The values of minimum direct gap, ionisation energy and electron affinity shown here for 15 films with (11-20) faces were obtained from calculations with HSE06@PBE, run in GPAW 26.7.0. Before these calculations, all structures were relaxed with r2SCAN.

| crystal | crystal structure | film | minimum direct gap (eV) | ionisation energy (eV) | electron affinity (eV) |
|---|---|---|---|---|---|
| CaClF(11-20) | P6_3/mmc | 3.9 Å | 7.4 | 9.20 | 1.780 |
| MgSe(11-20) | wurtzite | 10.6 Å | 3.7 | 6.82 | 3.089 |
| Zn3SeS2(11-20) | P3m1 | 3.9 Å | 3.8 | 6.79 | 2.967 |
| CdZnS2(11-20) | R3m | 9.9 Å | 2.9 | 6.69 | 3.818 |
| MgHg2S3(11-20) | P3m1 | 6.2 Å | 2.3 | 6.39 | 4.056 |
| GaP(11-20) | wurtzite | 5.7 Å | 2.2 | 6.12 | 4.309 |
| InP(11-20) | wurtzite | 4.1 Å | 2.7 | 6.02 | 3.315 |
| InAlN2(11-20) | P3m1 | 8.3 Å | 1.8 | 5.99 | 4.191 |
| ZnCdHgTe3(11-20) | P3m1 | 4.5 Å | 2.5 | 5.74 | 3.251 |
| CsLuS2(11-20) | R-3m | 4.0 Å | 3.9 | 5.69 | 1.774 |
| Al2GaAs3(11-20) | P3m1 | 6.0 Å | 1.2 | 5.68 | 4.687 |
| Ga3AlAs4(11-20) | P3m1 | 8.0 Å | 2.3 | 5.63 | 3.539 |
| Si5Sn(11-20) | P3m1 | 4.0 Å, H-capped | 2.8 | 5.46 | 2.711 |
| Al2CO(11-20) | P-6m2 | 5.2 Å | 3.5 | 5.39 | 2.702 |
| SiGe(11-20) | wurtzite | 9.8 Å, H-capped | 2.5 | 4.91 | 2.985 |

In minimum direct gap, the table spans from Al2GaAs3(11-20), at 1.2 eV, up to CaClF(11-20), at 7.4 eV. There is a general tendency for a larger minimum direct gap to go with a smaller electron affinity. A departure from this pattern is seen for CdZnS2(11-20) and SiGe(11-20). Their minimum direct gaps are 2.9 eV and 2.5 eV, so CdZnS2(11-20) has the larger minimum direct gap, but the electron affinities are 3.818 eV and 2.985 eV, so the electron affinity of CdZnS2(11-20) is larger. Averaged over the 3 crystals that contain gallium, the minimum direct gap is 1.9 eV, while the remaining crystals average 3.3 eV.